Table of band gap and mean nearest-neighbour distance: crystals of space group P2_1/c

For 12 crystals of space group P2_1/c, band gap and mean nearest-neighbour distance were calculated with PBEsol, using VASP. The table gives the results. The formula alone gives the mean atomic mass. It is not an output of the calculations. Band gaps from PBEsol are usually smaller than measured ones.

```
crystal   mean atomic mass (u)  band gap (eV)  mean nearest-neighbour distance (Å)
K2SnBr6                   75.1           1.71                                2.778
RuSbTe                   116.8           0.68                                2.603
LiSe2C                    44.2           0.45                                1.933
Ba2Bi2O5                  85.8           1.90                                2.212
CsGaSe3                   87.9           1.61                                2.630
Mn2AsP                    53.9           0.00                                2.275
CrPbO4                    53.9           1.67                                1.792
CoAgTe4                  112.9           0.00                                2.577
Ni3P2O8                   28.2           0.84                                1.660
IrMoO4                    58.7           0.00                                1.971
TaPO                      76.0           0.00                                2.178
ZnNiS4                    42.1           0.00                                2.170
```

Crystals with a larger mean nearest-neighbour distance mostly have a higher mean atomic mass as well. Against the trend, K2SnBr6 has a larger mean nearest-neighbour distance than CoAgTe4, 2.778 Å against 2.577 Å, and a mean atomic mass that is lower, 75.1 u against 112.9 u. Also against the tendency: ZnNiS4 has a larger mean nearest-neighbour distance than CrPbO4 (2.170 Å and 1.792 Å), while its mean atomic mass is lower (42.1 u and 53.9 u). K2SnBr6 has the largest mean nearest-neighbour distance in the table, 2.778 Å. Ni3P2O8 has the smallest, 1.660 Å.